Table of band gaps, calculated with r2SCAN in VASP 6.6.1, covering 11 crystals that contain tellurium. The crystal structures used here come from relaxations done with PBE. Mean atomic masses were taken from the formulae and are not outputs of the runs.

| crystal | structure | band gap (eV) | mean atomic mass (u) |
|---|---|---|---|
| Ge2Bi2Te5 | Cm | 0.29 | 133 |
| Ga4Tl4TeSe6S | Amm2 | 0.93 | 108 |
| SnTeS | F-43m | 0.00 | 93 |
| Zn3CdTe2Se2 | P-4m2 | 1.21 | 90 |
| MoTe2Se9 | Cmmm | 0.00 | 88 |
| RbK3Te4Se | Imm2 | 1.01 | 88 |
| GaBiTeO2 | I4mm | 0.00 | 88 |
| Li3SbTe4 | I-42m | 0.91 | 82 |
| Fe2TeSe | P-6m2 | 0.00 | 80 |
| W3TeO12 | Pmmm | 1.43 | 54 |
| CsTeSeO6 | Imma | 0.00 | 48 |

Between the band gap and the mean atomic mass there is no clear connection in this set.